# Comparison of density, mean nearest-neighbour distance and formation energy across crystals of space group Amm2

For 11 crystals of space group Amm2, we calculated the density, mean nearest-neighbour distance and formation energy with r2SCAN in VASP 6.6.1, and the results are collected below. The mean atomic mass is not a calculated result. It follows directly from the chemical formula.

```
crystal,mean atomic mass (u),density (g/cm³),mean nearest-neighbour distance (Å),formation energy (eV/atom)
Si7C,26.1,2.49,2.143,0.21
B4BiP3,43.1,5.26,1.999,0.02
Si12GeSnC10,27.0,3.79,1.944,-0.02
TaNb2WMo,129.3,12.63,2.762,-0.09
TiCoSi4,36.5,4.71,2.421,-0.19
Ta3P2C,102.8,10.79,2.258,-0.31
Li6SbPTe8,75.9,4.28,2.701,-0.56
Al3NiCuRu,50.7,6.66,2.519,-0.60
NaLiTa2Se6,86.6,4.17,2.468,-0.85
TiSnO3,42.9,5.61,1.923,-2.48
SrZr2PbO6,57.3,6.56,2.135,-3.18
```

The density ranges from 2.49 g/cm³ for Si7C up to 12.63 g/cm³ for TaNb2WMo. A higher mean atomic mass tends to go with a higher density, although not in every case. Comparing NaLiTa2Se6 and TiSnO3 shows an exception. The mean atomic mass is higher for NaLiTa2Se6 (86.6 u) than for TiSnO3 (42.9 u). The density, however, is lower for NaLiTa2Se6 (4.17 g/cm³) than for TiSnO3 (5.61 g/cm³). NaLiTa2Se6 is less dense than TiSnO3 despite its heavier atoms. This is because each atom occupies more space: 34.44 Å³ against 12.69 Å³. Averaged over the 3 entries that contain tantalum, the density comes to 9.20 g/cm³, against 4.92 g/cm³ for the remaining crystals.